We ran PBEsol in Quantum ESPRESSO 7.5 on 6 crystals of space group Fm-3m. What came out is the mean nearest-neighbour distance and maximum atomic spin moment you see in the table. One column doesn't come from the calculations: the mean atomic mass. You get that from the formula.

| crystal | mean nearest-neighbour distance (Å) | max. spin moment of an atom (μB) | mean atomic mass (u) |
|---|---|---|---|
| Ca2NiMoO6 | 2.0665 | 1.57 | 33 |
| Ba2ZnReO6 | 2.1294 | 0.38 | 62 |
| Ba2NbFeO6 | 2.1727 | 3.79 | 52 |
| BaLaFe2O6 | 2.0890 | 2.70 | 48 |
| Ba2FeCuO6 | 2.0782 | 2.28 | 49 |
| ZrFeF6 | 2.0139 | 3.45 | 33 |

Which crystal has the largest mean nearest-neighbour distance? That's Ba2NbFeO6, at 2.1727 Å. The smallest belongs to ZrFeF6, at 2.0139 Å. Put the mean nearest-neighbour distance next to the mean atomic mass. Mostly, when one goes up, so does the other. But look at Ba2NbFeO6 and Ba2ZnReO6. Ba2NbFeO6 has the larger mean nearest-neighbour distance, 2.1727 Å against 2.1294 Å. Yet its mean atomic mass is lower: 52 u against 62 u.